# Point defects in crystals that contain selenium: defect formation energy and gap between filled and empty levels

Below are the defect formation energy and gap between filled and empty levels of 11 point defects in crystals that contain selenium. They were calculated with rVV10. The program was the unnamed code.

| crystal | crystal structure | defect | defect formation energy (eV) | gap between filled and empty levels (eV) |
|---|---|---|---|---|
| Al3Ga5Se4S4 | P3m1 | Ga-on-S antisite (site 2 of 4), cell of 48 atoms | 3.080 | 0.000 |
| Mo2Te2SeS | Cm | Te vacancy (site 4 of 4), cell of 23 atoms | 2.534 | 0.000 |
| GaIn3Se4 | Cm | Se vacancy (site 1 of 4), +1% biaxial strain in the (10-10) plane, cell of 31 atoms | 2.522 | 0.093 |
| WMo3Te4Se4 | P3m1 | Te vacancy (site 3 of 4), cell of 35 atoms | 2.105 | 0.089 |
| HfSnSeS3 | P3m1 | Se-on-Sn antisite, cell of 24 atoms | 2.053 | 0.529 |
| Bi4Te3Se3 | R3m | Se vacancy (site 1 of 3), cell of 29 atoms | 2.041 | 0.000 |
| Ge3SnSe3S | Pm | Sn vacancy, cell of 31 atoms | 1.977 | 0.000 |
| Ge2SnPbSe4 | Pm | Ge vacancy (site 1 of 2), cell of 31 atoms | 1.532 | 0.000 |
| GeSb2Se4 | R3m | Se vacancy (site 2 of 4), cell of 27 atoms | 1.526 | 0.329 |
| TeSe | P2 | Cu interstitial, cell of 25 atoms | 0.717 | 0.000 |
| GaInSeS | P-6m2 | In-on-Ga antisite, cell of 32 atoms | 0.271 | 0.310 |

The highest defect formation energy belongs to the Ga-on-S antisite in Al3Ga5Se4S4. The lowest defect formation energy belongs to the In-on-Ga antisite in GaInSeS. Knowing the defect formation energy of a crystal here says little about its gap between filled and empty levels.

We consider neutral defects only. Each energy assumes that atoms are exchanged with the pure elements.